The electronic permittivity, minimum direct gap and Debye temperature given here for 10 crystals of four elements come from PBEsol calculations in the unnamed code.

```
crystal             electronic relative permittivity  minimum direct gap (eV)  elastic Debye temperature (K)
LiAgB2Se4 (I-4)                                  7.8                    2.001                         292.22
Ca2CdSe2F2 (P-4m2)                               5.3                    1.976                         307.00
ZnAlPSe (R3m)                                    7.8                    1.983                         368.78
ScAlSb2O6 (R3m)                                  5.1                    3.178                         396.64
Al2Ga2InP5 (Imm2)                                9.7                    1.322                         420.03
LaYV2O8 (I-4)                                    5.0                    2.913                         467.56
Sr4TiSnO8 (C2/m)                                 4.4                    3.347                         479.17
HfGe2SnO8 (I-4)                                  4.9                    2.390                         481.87
LiTaTeO6 (Imma)                                  3.9                    2.947                         541.43
Mg2TiGeO6 (C2/m)                                 4.9                    2.463                         643.84
```

Where the Debye temperature is higher, the electronic permittivity is mostly lower. Against this, Al2Ga2InP5 has a higher Debye temperature than Ca2CdSe2F2 (420.03 K against 307.00 K) but a higher electronic permittivity (9.7 against 5.3).